**Change in volume per atom, distance to the site's neighbours and density of states near the Fermi level in point defects in crystals that contain selenium**

Here we compare change in volume per atom, distance to the site's neighbours and density of states near the Fermi level for 17 point defects in crystals that contain selenium. The values come from calculations with PBE+D3(BJ), run in VASP 6.6.1.

```
crystal      crystal structure                                                              defect  change in volume (%)  mean distance to neighbours (Å)  DOS within 0.4 eV of the Fermi level (states/eV per atom)
HfSn3Se8                  P2/m                                          Te-doped, cell of 24 atoms                   1.4                            2.908                                                      0.187
Sn2Te2SeS                 P3m1                                           I-doped, cell of 24 atoms                   1.3                            3.102                                                      0.351
TiSnSe2S2                 P3m1                                          Bi-doped, cell of 24 atoms                   1.3                            2.696                                                      0.260
Pt3Se5S                   P3m1                                          Cl-doped, cell of 36 atoms                   1.1                            2.589                                                      0.289
TaSnSe2S2                 P3m1                                                            5.56% Cl                   1.0                            2.763                                                      0.233
PtSe2                CdI2 type  Cl-doped, −2% biaxial strain in the (0001) plane, cell of 27 atoms                   0.7                            2.581                                                      0.300
TaMoSe3S                  P3m1                    8.33% Cl, +1% biaxial strain in the (0001) plane                   0.4                            2.576                                                      0.280
Hf3Ta2Se4S6               P3m1                                          Bi-doped, cell of 45 atoms                   0.4                            3.045                                                      0.370
VWSe2S2                  P-6m2                                          Br-doped, cell of 24 atoms                   0.2                            2.611                                                      0.362
TaW3SeS7                  P3m1                                                             4.76% P                  -0.1                            2.458                                                      0.206
Sn2TeSeS2                 P3m1  Br-doped, −2% biaxial strain in the (0001) plane, cell of 24 atoms                  -0.1                            2.928                                                      0.282
TiMoSe4                  P-6m2                                          As-doped, cell of 24 atoms                  -0.7                            2.545                                                      0.453
TaNbTe2Se2               P-6m2                                           V-doped, cell of 24 atoms                  -0.7                            2.557                                                      0.705
ReMo3Se8                  Pmm2                                          Ti-doped, cell of 24 atoms                  -1.2                            2.521                                                      0.443
VMoSe3S                   P3m1                     8.33% P, −1% biaxial strain in the (0001) plane                  -1.3                            2.400                                                      0.471
TaWTe2Se2                 P3m1                                          As-doped, cell of 24 atoms                  -1.5                            2.610                                                      0.472
TiPt2Se4S2                P3m1                                                              25% As                  -2.0                            2.476                                                      0.446
```

Look at change in volume per atom and density of states near the Fermi level side by side. A larger change in volume per atom usually comes with a lower density of states near the Fermi level. One exception is I-doped Sn2Te2SeS compared with TaW3SeS7 with 4.76% P. The change in volume per atom of I-doped Sn2Te2SeS is larger (1.3 % against -0.1 %). Its density of states near the Fermi level, 0.351 states/eV per atom, is still higher than the 0.206 states/eV per atom of TaW3SeS7 with 4.76% P. Split the table in two. The 5 crystals that contain tin average 0.263 states/eV per atom in density of states near the Fermi level, the others 0.400 states/eV per atom. The highest density of states near the Fermi level belongs to V-doped TaNbTe2Se2 (0.705 states/eV per atom). The lowest density of states near the Fermi level belongs to Te-doped HfSn3Se8 (0.187 states/eV per atom).